# Results for crystals of space group P-6m2: densities of states near the Fermi level

We calculated the densities of states near the Fermi level of 8 crystals of space group P-6m2 with r2SCAN, using VASP, and collected the results in this table. These calculations start from structures that were relaxed with PBE beforehand. No calculation is needed for the mean atomic mass, since the formula fixes it.

<table>
<tr><th>crystal</th><th>mean atomic mass (u)</th><th>DOS within 0.2 eV of the Fermi level (states/eV per atom)</th></tr>
<tr><td>Mn3Al3Ir2</td><td>78.78</td><td>0.286</td></tr>
<tr><td>Hf2NCl</td><td>101.61</td><td>0.282</td></tr>
<tr><td>TaNb3N4</td><td>64.46</td><td>0.176</td></tr>
<tr><td>Zr2NCl</td><td>57.98</td><td>0.342</td></tr>
<tr><td>TaNb4CN4</td><td>62.06</td><td>0.282</td></tr>
<tr><td>InCu4Ge</td><td>73.61</td><td>0.289</td></tr>
<tr><td>Na2SnPbO4</td><td>54.49</td><td>0.080</td></tr>
<tr><td>Ti2NCl</td><td>36.30</td><td>0.463</td></tr>
</table>

Sorting by density of states near the Fermi level doesn't bring the mean atomic mass into any clear order here. For the 3 crystals that contain chlorine, the mean density of states near the Fermi level comes to 0.362 states/eV per atom. The remaining crystals average 0.223 states/eV per atom. Here the density of states near the Fermi level falls steadily as one element moves down its group: Ti2NCl 0.463 states/eV per atom, Zr2NCl 0.342 states/eV per atom, Hf2NCl 0.282 states/eV per atom. The highest density of states near the Fermi level in the table belongs to Ti2NCl, at 0.463 states/eV per atom, and the lowest density of states near the Fermi level belongs to Na2SnPbO4, at 0.080 states/eV per atom.